For each of 10 crystals of four elements, density of states near the Fermi level and density are given. These were obtained with PBE, run in GPAW.

| crystal | DOS within 0.2 eV of the Fermi level (states/eV per atom) | density (g/cm³) |
|---|---|---|
| AlBSbAs (Pmm2) | 0.059 | 4.60 |
| AlIn2BiP2 (P3m1) | 0.196 | 5.18 |
| CaAl2GaAs (P3m1) | 0.225 | 3.53 |
| HfTaNbC3 (P3m1) | 0.276 | 11.61 |
| ZrTaCN (P4/mmm) | 0.326 | 10.58 |
| HfPtRuSi2 (I-4m2) | 0.369 | 11.23 |
| Lu4MgZnPd2 (R-3m) | 0.544 | 9.60 |
| V3GeS4O (P-6m2) | 0.592 | 3.93 |
| La2CoSnO6 (Fm-3m) | 0.621 | 7.01 |
| Nb3V3GeSn (Pmm2) | 1.346 | 7.92 |

The density of states near the Fermi level and the density appear unrelated here.